## Films with (010) faces: band gap and ionisation energy

Here are band gap and ionisation energy for 11 films with (010) faces. None of these are measured. They were calculated with PBEsol in Quantum ESPRESSO.

```
crystal          crystal structure             film  band gap (eV)  ionisation energy (eV)
HfSnO4(010)                 P2_1/c            4.8 Å            2.4                   7.774
ZrHfO4(010)                     Pc            5.2 Å            4.0                   7.343
Li4SiGeO6(010)                  Cm            4.7 Å            4.1                   5.923
CsPbBr3(010)                  Pnma            6.8 Å            3.4                   5.868
Li2ZnGeO4(010)                C2/m            7.3 Å            2.3                   5.860
AlGa3As2P2(010)                 Cm            7.9 Å            1.1                   5.263
Ga3InAs2P2(010)                 Cm            6.0 Å            0.3                   5.155
SnS(010)                      Pnma            8.1 Å            1.1                   5.136
Mg2CdO3(010)                  Immm            4.4 Å            1.8                   5.092
SiSn(010)                     Amm2  8.4 Å, H-capped            1.1                   4.583
Sc3AlN4(010)                  C2/m            6.2 Å            1.0                   3.540
```

Li4SiGeO6(010) has the largest band gap, at 4.1 eV. Ga3InAs2P2(010) has the smallest, at 0.3 eV. Compare band gap and ionisation energy. In most cases, the crystal with the larger band gap also has the higher ionisation energy. The tendency does not hold for SiSn(010) and Ga3InAs2P2(010). The band gap is 1.1 eV for SiSn(010) and 0.3 eV for Ga3InAs2P2(010). The ionisation energy is 4.583 eV for SiSn(010) and 5.155 eV for Ga3InAs2P2(010), so lower for SiSn(010).